Calculations with LDA in SIESTA gave the formation energy and mean nearest-neighbour distance listed here. The table holds 12 crystals that contain gallium.

```
crystal         structure  formation energy (eV/atom)  mean nearest-neighbour distance (Å)
GaTe               I4/mcm                     -0.2130                                2.810
GaSb2AsP2              Cm                      0.1332                                2.474
ZnAl2Ga2CdO8         Imm2                     -2.5110                                1.936
GaIn3Te4             I422                     -0.2257                                2.972
TiGaSb               Fdd2                     -0.3906                                2.717
GaTlTeSe              R3m                     -0.1939                                2.642
Al2GaIn4As7           R3m                     -0.2954                                2.516
GaSe          zinc blende                     -0.1655                                2.631
Ga2SeO2            I4/mmm                     -1.2573                                2.197
AlGa3As2P2             Cm                     -0.4063                                2.376
Ga2InAs3             P3m1                     -0.2611                                2.469
Al2GaInN4            P2/m                     -0.9952                                2.074
```

There is a tendency here. A higher formation energy mostly means a larger mean nearest-neighbour distance. The tendency does not hold for GaSb2AsP2 and GaIn3Te4. The formation energy is 0.1332 eV/atom for GaSb2AsP2 and -0.2257 eV/atom for GaIn3Te4. The mean nearest-neighbour distance is 2.474 Å for GaSb2AsP2 and 2.972 Å for GaIn3Te4, so smaller for GaSb2AsP2. A further exception is GaSe compared with GaTe. GaSe has a higher formation energy (-0.1655 eV/atom vs. -0.2130 eV/atom), but its mean nearest-neighbour distance is smaller (2.631 Å vs. 2.810 Å). 4 crystals here contain aluminium. Their mean formation energy is -1.0520 eV/atom. For the others, it is -0.3217 eV/atom. The formation energy ranges from -2.5110 eV/atom for ZnAl2Ga2CdO8 to 0.1332 eV/atom for GaSb2AsP2.